**Crystals of space group P-43m: volume per atom, density and density of states near the Fermi level**

The 6 crystals of space group P-43m in the table are listed with their volume per atom, density and density of states near the Fermi level. These were obtained from calculations with PBEsol in GPAW.

| crystal | volume per atom (Å³) | density (g/cm³) | DOS within 0.2 eV of the Fermi level (states/eV per atom) |
|---|---|---|---|
| Cu3SbSe4 | 19.92 | 6.5 | 0.6 |
| Cu4SnN4 | 11.86 | 6.7 | 0.7 |
| GaIn3Bi4 | 36.07 | 7.2 | 0.1 |
| Ni4N | 10.32 | 8.0 | 0.9 |
| Si7C | 17.24 | 2.5 | 0.1 |
| Ta4GeC3 | 15.95 | 10.8 | 0.4 |

The density of states near the Fermi level tends to fall as the volume per atom rises. Compare Cu3SbSe4 with Si7C: the volume per atom is 19.92 Å³ and 17.24 Å³, so Cu3SbSe4 has the larger volume per atom. The density of states near the Fermi level of Cu3SbSe4 (0.6 states/eV per atom) is nevertheless higher than that of Si7C (0.1 states/eV per atom).